**Crystals that contain aluminium and their band gaps on the k-point mesh**

The table below lists the band gaps on the k-point mesh of 12 crystals that contain aluminium, as calculated with r2SCAN in VASP. The atomic positions and cell shapes had been optimized beforehand with PBE+U. Gaps under 0.1 eV are given as zero. Mean atomic masses are fixed by the chemical formula and therefore require no calculation.

| crystal | mean atomic mass (u) | gap on the k-point mesh (eV) |
|---|---|---|
| Mn2AlReO6 (R3) | 41.91 | 0.0 |
| Sr3CrAlO6 (R-3c) | 39.80 | 3.4 |
| CrAl2CoO6 (R3) | 26.09 | 2.0 |
| VMn3Al2O8 (C2/m) | 28.41 | 0.0 |
| Ba2AlCoO5 (Imma) | 48.95 | 1.0 |
| Zn3CrAlO6 (R3m) | 33.74 | 2.0 |
| Al4NiO7 (Cmcm) | 23.22 | 2.6 |
| AlFeAg2F7 (Imma) | 39.23 | 0.0 |
| AlGaCo4O7 (P6_3/mmc) | 34.19 | 0.7 |
| Al2Fe2Sb2O9 (Pbam) | 36.88 | 1.2 |
| TmAl4Ni3O12 (Im-3) | 32.25 | 1.1 |
| VAlFeO4 (Imma) | 28.25 | 0.0 |

With mean atomic masses of 39.80 u and 39.23 u, Sr3CrAlO6 and AlFeAg2F7 are almost alike in this respect, whereas their band gaps on the k-point mesh, 3.4 eV and 0.0 eV, are clearly apart. Within this set, the band gap on the k-point mesh does not follow the mean atomic mass in any recognizable way. A mean band gap on the k-point mesh of 2.5 eV is found for the 3 entries that contain chromium, against 0.7 eV for the rest of the table.